**Results: lattice parameter c and volume per atom of crystals of space group P4/nmm that contain nitrogen**

All 7 crystals of space group P4/nmm that contain nitrogen in the table were calculated in CP2K with PBE, and the lattice parameter c and volume per atom given are the resulting values.

```
crystal   c (Å)  volume per atom (Å³)
CrWN     7.3185                10.688
TiInN2   9.3613                11.566
CaNiBN   7.6364                11.963
TaMoN    7.8275                12.383
TaNbN    8.0433                13.225
LaNiBN   7.5251                13.222
ScHfN2   9.0473                11.507
```

The volume per atom ranges from 10.688 Å³ for CrWN up to 13.225 Å³ for TaNbN. Set against each other, the volume per atom and the lattice parameter c of these crystals show no clear connection.